Listed below are the effective electron mass and effective hole mass of 15 crystals that contain gallium. The values were calculated with GPAW at the revPBE level. The crystal structures were not relaxed in these calculations but taken from a prior relaxation with PBEsol. The mean atomic mass column is determined by the formula of each crystal, not by the calculations. Calculations of this kind do not indicate whether all of the listed crystals can be prepared, and some have been proposed only in theory.

```
crystal      structure  electron mass (mₑ)  hole mass (mₑ)  mean atomic mass (u)
Ga3As2P           Imm2                 0.1           0.140                 65.00
AlGa2As3          Imm2                 0.1           0.145                 65.20
Ga4In2As3P3         Cm                 0.1           0.150                 68.85
Al4GaIn7N12       P3m1                 0.1           0.238                 47.89
Ga5InAs3P3          Cm                 0.1           0.177                 65.09
AlGaSbP         P222_1                 0.1           0.195                 62.36
AlGaSbP           Pmm2                 0.2           0.173                 62.36
AlGa4InN6         P3m1                 0.2           0.633                 42.06
GaBPN             P3m1                 0.2           0.396                 31.38
AlGa3O6             Cm                 0.3           3.265                 33.21
Al2GaInO6           Cm                 0.3           3.583                 33.45
Sc2AlGaS6           Cm                 0.6           0.561                 37.90
ScAlGaInS6          Cm                 0.6           0.621                 44.88
YAlGaN3             Cm                 0.6           1.276                 37.94
YAlGaN3             P1                 0.6           1.249                 37.94
```

Among the crystals listed, Al2GaInO6 exhibits the largest effective hole mass, at 3.583 mₑ, while Ga3As2P exhibits the smallest, at 0.140 mₑ. In most cases, the mean atomic mass is lower where the effective hole mass is larger. This tendency is not followed by YAlGaN3 (Cm) and GaBPN. Although the effective hole mass of YAlGaN3 (Cm) is larger (1.276 mₑ against 0.396 mₑ), its mean atomic mass of 37.94 u is higher than the 31.38 u of GaBPN. When the crystals are divided according to whether they contain phosphorus, mean effective hole masses of 0.205 mₑ (for the 6 that do) and 1.286 mₑ (for the others) are obtained.